This section treats 9 crystals that contain antimony. The table gives their formation energy and volume per atom, each computed with PBE in SIESTA. These calculations leave open whether each of the crystals can actually be made, and some are known only on paper.

```
crystal         structure  formation energy (eV/atom)  volume per atom (Å³)
Al2Ga2Sb3N             Pm                       -0.06                 25.05
AlIn5Sb6               Cm                       -0.14                 35.75
AlGaSbP3             P3m1                       -0.15                 24.44
In8Sb3As5              Pm                       -0.18                 32.43
Al3In2Sb2P3            Cm                       -0.29                 26.87
MnPtSb       half-Heusler                       -0.30                 20.35
AlGa4SbAs4            R3m                       -0.33                 25.28
Al5Sb2P3               Cm                       -0.41                 24.49
ScGeSbSe4            Cmme                       -0.67                 25.84
```

Al2Ga2Sb3N shows the highest formation energy in the table (-0.06 eV/atom), while ScGeSbSe4 shows the lowest (-0.67 eV/atom). Across the table, the formation energy and the volume per atom vary without a recognizable pattern.